**Table of Young's modulus, bulk modulus, formation energy and Poisson's ratio for crystals that contain palladium**

Each of the 6 crystals that contain palladium in the table was calculated with r2SCAN in the unnamed code, and the columns give the resulting Young's modulus, bulk modulus, formation energy and Poisson's ratio.

```
crystal	structure	Young's modulus (GPa)	bulk modulus (GPa)	formation energy (eV/atom)	Poisson's ratio
PdPtSi2	Pmn2_1	200.98	177	-0.614	0.3110
PdPtGe	I-4m2	120.34	175	-0.461	0.3857
PdGe	NiAs type	78.31	136	-0.325	0.4038
LiPd2Ge	Heusler	84.40	134	-0.586	0.3952
NiPdSn2	P-3m1	115.85	121	-0.348	0.3410
Cd3Pd	Cu3Au type	73.06	95	-0.247	0.3717
```

In this table, the formation energy tends to fall as the Young's modulus rises. Against this tendency, PdPtGe combines a higher Young's modulus than LiPd2Ge (120.34 GPa against 84.40 GPa) with a formation energy that is higher (−0.461 eV/atom against −0.586 eV/atom). Of all entries, Cd3Pd has the highest formation energy, −0.247 eV/atom, and PdPtSi2 the lowest, −0.614 eV/atom.